**Calculated elastic constant C44, elastic constant C11 and minimum direct gap for crystals that contain germanium**

Here you will find 9 crystals that contain germanium, each with its elastic constant C44, elastic constant C11 and minimum direct gap as calculated in the unnamed code at the PBEsol level.

| crystal | structure | C44 (GPa) | C11 (GPa) | minimum direct gap (eV) |
|---|---|---|---|---|
| Si2GeSn | P31m | 35 | 139.15 | 0.30 |
| SiGe | zinc blende | 70 | 137.83 | 1.62 |
| GeSb2O6 | R3 | 34 | 107.77 | 1.91 |
| TiPtGe | half-Heusler | 85 | 223.55 | 1.80 |
| SrTi2GeO6 | P4/mmm | 82 | 335.43 | 2.15 |
| SiGe4 | R-3m | 47 | 150.64 | 0.28 |
| SiGe3 | P-4m2 | 65 | 152.91 | 0.56 |
| SiGe5 | P-3m1 | 47 | 150.38 | 0.19 |
| Ca2Ge | antifluorite | 20 | 83.19 | 0.51 |

The elastic constant C11 ranges from 83.19 GPa for Ca2Ge up to 335.43 GPa for SrTi2GeO6. As a rule, the elastic constant C44 and the elastic constant C11 go up together here, though not in every case. It does not hold for SiGe and SiGe4. Here the crystal with the higher elastic constant C44, SiGe (70 GPa against 47 GPa), is also the one whose elastic constant C11 is lower (137.83 GPa against 150.64 GPa).